We calculated the maximum zone-centre phonon frequency without LO shift and shear modulus of 20 crystals of three elements with PET-OMat-S, using UPET 0.3.1, and list them in the following table.

| crystal | structure | max. phonon at Γ, no LO shift (cm⁻¹) | shear modulus (GPa) |
|---|---|---|---|
| ZnSiN2 | R-3m | 709 | 78 |
| HfNb5C5 | Cm | 684 | 147 |
| ZrTa4C5 | C2/m | 640 | 185 |
| MgNiO2 | C2/m | 574 | 98 |
| Ta2SeC | Imm2 | 533 | 126 |
| NbTeO | Cmmm | 480 | 51 |
| LiBeSb | P4/nmm | 474 | 18 |
| NiMoSi2 | Pmn2_1 | 441 | 76 |
| TaNbSi4 | F222 | 412 | 124 |
| Ni5Pt3Si8 | Cm | 406 | 67 |
| SiGe2Sn3 | Imm2 | 353 | 31 |
| AlGa2As3 | P3m1 | 352 | 39 |
| PrCu3C2 | P6/mmm | 320 | 35 |
| FeNiGe2 | Pmn2_1 | 288 | 65 |
| Fe2NiPd | Pmm2 | 257 | 59 |
| MgNiTe4 | P2_1/c | 239 | 22 |
| Cu3SbTe4 | Pm-3m | 204 | 21 |
| Y3ScHg4 | Im-3m | 154 | 27 |
| Sn6Se5S | C2/m | 150 | 22 |
| In2Ag3Au3 | P-6m2 | 147 | 21 |

Crystals with a higher maximum zone-centre phonon frequency without LO shift tend to have a higher shear modulus as well. Compared with Fe2NiPd, LiBeSb has a higher maximum zone-centre phonon frequency without LO shift (474 cm⁻¹ versus 257 cm⁻¹) and yet a lower shear modulus (18 GPa versus 59 GPa).